# Defect formation energy and maximum shift of a host atom across point defects in crystals that contain tin

Each row holds one of 10 point defects in crystals that contain tin, with its defect formation energy and maximum shift of a host atom as calculated by MACE-MPA-0 in MACE.

```json
[
  {"crystal": "Ba2TaSnO6", "crystal structure": "P4/mmm", "defect": "Ta-on-Sn antisite, cell of 40 atoms", "defect formation energy (eV)": -2.93, "max. shift of a host atom (Å)": 0.18},
  {"crystal": "Si3Sn2", "crystal structure": "R3m", "defect": "O interstitial, cell of 31 atoms", "defect formation energy (eV)": -2.01, "max. shift of a host atom (Å)": 1.20},
  {"crystal": "SnSeS", "crystal structure": "Imma", "defect": "S-on-Se antisite, cell of 24 atoms", "defect formation energy (eV)": -0.01, "max. shift of a host atom (Å)": 0.03},
  {"crystal": "Ag3Sn", "crystal structure": "Pmmn", "defect": "Sn-on-Ag antisite (site 1 of 2), cell of 32 atoms", "defect formation energy (eV)": 0.54, "max. shift of a host atom (Å)": 0.10},
  {"crystal": "Pt2Sn3", "crystal structure": "P6_3/mmc", "defect": "Sn-on-Pt antisite, cell of 30 atoms", "defect formation energy (eV)": 2.62, "max. shift of a host atom (Å)": 0.26},
  {"crystal": "Si2GeSn", "crystal structure": "R3m", "defect": "Sn interstitial, cell of 53 atoms", "defect formation energy (eV)": 2.84, "max. shift of a host atom (Å)": 1.20},
  {"crystal": "Cd2SnO4", "crystal structure": "Pbam", "defect": "O vacancy (1-fold site), cell of 27 atoms", "defect formation energy (eV)": 3.54, "max. shift of a host atom (Å)": 0.13},
  {"crystal": "Ca3SnO", "crystal structure": "Pm-3m", "defect": "Sn vacancy, cell of 34 atoms", "defect formation energy (eV)": 3.92, "max. shift of a host atom (Å)": 0.06},
  {"crystal": "MgCdSn2O6", "crystal structure": "R3", "defect": "Cd vacancy, cell of 39 atoms", "defect formation energy (eV)": 4.31, "max. shift of a host atom (Å)": 0.15},
  {"crystal": "SiSn3O8", "crystal structure": "C2/m", "defect": "Sn vacancy (site 1 of 2), cell of 35 atoms", "defect formation energy (eV)": 10.02, "max. shift of a host atom (Å)": 0.25}
]
```

For the 3 crystals that contain silicon, the maximum shift of a host atom averages 0.88 Å, compared with 0.13 Å for the rest. Knowing the defect formation energy of a crystal here tells little about its maximum shift of a host atom. The defects are neutral, and their energies refer to atoms exchanged with the pure elements.